**Crystals of space group I4_1/amd: density and volume per atom**

This table collects density and volume per atom for 12 crystals of space group I4_1/amd, each calculated with PET-OMat-S in UPET.

| crystal | density (g/cm³) | volume per atom (Å³) |
|---|---|---|
| MoB | 8.54 | 10.38 |
| Al2N | 3.29 | 11.44 |
| ZrHfN2 | 10.39 | 11.89 |
| Si2C | 2.85 | 13.23 |
| ThSiO4 | 6.53 | 13.73 |
| BiVO4 | 6.03 | 14.86 |
| BaLi4N2 | 3.01 | 15.20 |
| Al | 2.32 | 19.31 |
| BaAg2O2 | 6.62 | 19.32 |
| ThPb | 11.80 | 30.90 |
| NaBiTe2 | 6.06 | 33.39 |
| Rb | 1.49 | 95.23 |

- Across these crystals, knowing the density says little about the volume per atom.
- The mean atomic mass, in u, divided by the volume per atom, in Å³, gives the density once multiplied by 1.6605 to reach g/cm³.
- The highest density in the table belongs to ThPb, at 11.80 g/cm³, and the lowest to Rb, at 1.49 g/cm³.